Work function and density of states near the Fermi level of films that contain titanium

The table contains 6 films that contain titanium. For each crystal it shows the work function and density of states near the Fermi level, calculated with BLYP in SIESTA. All structures had first been relaxed with r2SCAN. The properties were then calculated with another method.

```
crystal,crystal structure,film,work function (eV),DOS within 0.2 eV of the Fermi level (states/eV per atom)
Ti2N(001),rutile,7.5 Å,2.26,1.048
TiTaSi2(11-20),R-3m,7.1 Å,3.97,0.782
ZrTi2N3(10-10),P-3m1,8.0 Å,3.23,0.546
Ti5MoN6(100),C2/m,8.9 Å,2.77,0.512
TiNbO4(100),I-4m2,7.8 Å,3.44,0.392
HfTiCN(110),P4/mmm,11.0 Å,2.55,0.262
```

The work function does not follow the density of states near the Fermi level in any clear way for these crystals. TiTaSi2(11-20) has the largest work function, 3.97 eV. Ti2N(001) has the smallest, 2.26 eV.